The table below gives the lattice parameter c, band gap and mean nearest-neighbour distance of 6 crystals of space group P-31m that contain tellurium, calculated with r2SCAN+rVV10 in the unnamed plane-wave code.

| crystal | c (Å) | band gap (eV) | mean nearest-neighbour distance (Å) |
|---|---|---|---|
| AlPbTe3 | 6.63 | 0.00 | 2.832 |
| AlSnTe3 | 7.32 | 0.78 | 2.773 |
| Mg5ZnTe6 | 6.79 | 0.30 | 2.929 |
| Ge2Te3 | 7.08 | 0.00 | 2.615 |
| AlSiTe3 | 7.15 | 1.39 | 2.530 |
| AlGeTe3 | 7.17 | 1.36 | 2.591 |

Crystals with a larger mean nearest-neighbour distance tend to have a smaller band gap. The trend does not hold for Mg5ZnTe6 and Ge2Te3. Although Mg5ZnTe6 has a larger mean nearest-neighbour distance (2.929 Å versus 2.615 Å), its band gap is larger, at 0.30 eV compared with 0.00 eV.

The largest mean nearest-neighbour distance in the table belongs to Mg5ZnTe6, at 2.929 Å, and the smallest to AlSiTe3, at 2.530 Å. In the series AlSiTe3 2.530 Å, AlGeTe3 2.591 Å, AlSnTe3 2.773 Å, AlPbTe3 2.832 Å, only one element changes, moving down its group, and the mean nearest-neighbour distance rises at each step.